**Transverse speed of sound, maximum zone-centre phonon frequency without LO shift and Poisson's ratio for a set of crystals of four elements**

Using MACE 0.3.16 at the MACE-MPA-0 level, we obtained the transverse speed of sound, maximum zone-centre phonon frequency without LO shift and Poisson's ratio of 11 crystals of four elements, as listed below.

| crystal | structure | transverse speed of sound (km/s) | max. phonon at Γ, no LO shift (cm⁻¹) | Poisson's ratio |
|---|---|---|---|---|
| Zr2HfSi3C6 | P31m | 2.72 | 679.3 | 0.39 |
| AlCoNO | Pmc2_1 | 3.19 | 631.1 | 0.34 |
| Al6InSb5P2 | R3m | 2.45 | 399.3 | 0.32 |
| YBiH2O4 | Pm | 2.52 | 3674.1 | 0.31 |
| Ga3CuP2S2 | P-4m2 | 2.83 | 346.2 | 0.30 |
| ZrHfCo4Si4 | C2/m | 3.65 | 470.2 | 0.27 |
| KScTi2O6 | Fm-3m | 4.99 | 886.1 | 0.27 |
| Mg4HfSnO8 | P2/m | 3.85 | 688.8 | 0.27 |
| Hf2Nb2MoC5 | R-3m | 4.20 | 675.4 | 0.26 |
| Ti4VCN4 | Immm | 5.86 | 642.8 | 0.22 |
| TiMnAsP | P3m1 | 3.12 | 289.1 | 0.16 |

Crystals with a higher Poisson's ratio tend to have a lower transverse speed of sound. Exceptions do occur. KScTi2O6 has a higher Poisson's ratio than TiMnAsP (0.27 against 0.16), yet its transverse speed of sound is higher (4.99 km/s against 3.12 km/s). Among the crystals listed, the highest transverse speed of sound is found for Ti4VCN4, at 5.86 km/s, while Al6InSb5P2 has the lowest, at 2.45 km/s. Of the crystals in the table, 3 contain titanium. Their mean transverse speed of sound is 4.66 km/s, whereas that of the others is 3.18 km/s.